We calculated the maximum zone-centre phonon frequency without LO shift, volume per atom and minimum optical phonon frequency of 18 crystals that contain magnesium with PET-MAD-S 1.6, using UPET 0.3.1, and list them in the table. The mean atomic mass in the table is not a result of the calculations but follows directly from the formula.

| crystal | max. phonon at Γ, no LO shift (cm⁻¹) | volume per atom (Å³) | mean atomic mass (u) | min. optical phonon at Γ (cm⁻¹) |
|---|---|---|---|---|
| Mg5SeS4 (R3m) | 408.5 | 23.40 | 33 | 44.81 |
| MgZn2WO6 (I4/m) | 1005.5 | 10.79 | 43 | −288.96 |
| MgZnTe2 (R3m) | 271.5 | 31.02 | 86 | 43.28 |
| Mg2AlTlBr8 (Cmmm) | 309.0 | 29.62 | 77 | −139.98 |
| MgZn3HgTe5 (R3m) | 285.5 | 30.86 | 106 | 21.90 |
| Li2MgIn (Heusler) | 341.2 | 18.52 | 38 | 141.10 |
| MgAuSb (half-Heusler) | 193.2 | 22.71 | 114 | 126.93 |
| MgSnAsP (R3m) | 331.4 | 26.49 | 62 | 51.06 |
| Mg4H7F (Amm2) | 1514.5 | 10.15 | 10 | 121.89 |
| MgAlSe2I (P2/m) | 386.9 | 27.69 | 67 | 47.99 |
| BaMgI2F2 (Cm) | 454.9 | 27.55 | 76 | 34.95 |
| Mg3GaAs (Pm-3m) | 417.3 | 24.84 | 44 | −119.13 |
| MgCd4Te3Se2 (I-4m2) | 276.5 | 31.96 | 101 | 28.90 |
| MgAg (Cmcm) | 218.4 | 18.83 | 66 | 53.33 |
| Mg2CuSn (F-43m) | 264.1 | 18.95 | 58 | 56.02 |
| MgZn2BeS4 (R3m) | 612.2 | 19.02 | 37 | 59.08 |
| Mg2Pb3SeS4 (Imm2) | 306.4 | 23.96 | 88 | −96.27 |
| MgAl2S4 (spinel) | 428.4 | 18.92 | 30 | 138.62 |

Crystals with a higher maximum zone-centre phonon frequency without LO shift tend to have a lower mean atomic mass. Mg2AlTlBr8 and Mg2CuSn provide a counterexample. The maximum zone-centre phonon frequency without LO shift of Mg2AlTlBr8 is higher (309.0 cm⁻¹ against 264.1 cm⁻¹), but the mean atomic mass of Mg2AlTlBr8 is higher (77 u against 58 u). The maximum zone-centre phonon frequency without LO shift ranges from 193.2 cm⁻¹ for MgAuSb up to 1514.5 cm⁻¹ for Mg4H7F. Looking at the phonon table, we read any negative frequency as an imaginary one, since that is how imaginary frequencies are recorded here, and conclude that the structure is not stable in this form.